# Table of gap between filled and empty levels and defect formation energy: point defects in crystals that contain carbon

We calculated the gap between filled and empty levels and defect formation energy of 11 point defects in crystals that contain carbon with PBEsol, using VASP. The results are collected in the table.

```
crystal,crystal structure,defect,gap between filled and empty levels (eV),defect formation energy (eV)
Nb2CO,Imm2,"O vacancy, cell of 35 atoms",0.0,5.56
Si4SnC5,P3m1,"Sn-on-Si antisite (site 4 of 4), cell of 30 atoms",0.5,2.22
GeSiC2,P3m1,"Si interstitial, cell of 37 atoms",0.0,9.41
TiSi4C5,P3m1,"Si vacancy (site 1 of 4), cell of 39 atoms",0.5,5.19
SiSnC2,P3m1,"Sn-on-Si antisite (site 1 of 2), cell of 32 atoms",1.1,1.62
ScAlCO,P6_3mc,"Sc interstitial, cell of 33 atoms",0.0,4.20
CsCN,Amm2,"C interstitial, cell of 37 atoms",2.6,0.38
GeC,P-6m2,"Ge interstitial, cell of 37 atoms",0.1,6.70
Si5SnC6,C2,"Si-on-C antisite (site 3 of 3), cell of 36 atoms",0.7,3.05
SiCO4,P2,"O vacancy (site 3 of 6), cell of 35 atoms",3.7,4.96
SiC,P6_3mc,"Si-on-C antisite (site 1 of 3), cell of 48 atoms",0.3,5.13
```

The highest defect formation energy in the table belongs to the Si interstitial in GeSiC2, at 9.41 eV. The lowest belongs to the C interstitial in CsCN, at 0.38 eV. If one sorts the crystals by gap between filled and empty levels, the defect formation energy mostly moves the other way: a larger gap between filled and empty levels tends to come with a lower defect formation energy. Compare the Si vacancy in TiSi4C5 with the Sc interstitial in ScAlCO. The gap between filled and empty levels of the Si vacancy in TiSi4C5 is larger (0.5 eV against 0.0 eV), while its defect formation energy is higher (5.19 eV against 4.20 eV), contrary to the tendency. The mean defect formation energy is 2.30 eV for the 3 crystals that contain tin and 5.19 eV for all others.

Defect energies are given for neutral defects, where atoms are taken from or given to the pure elements.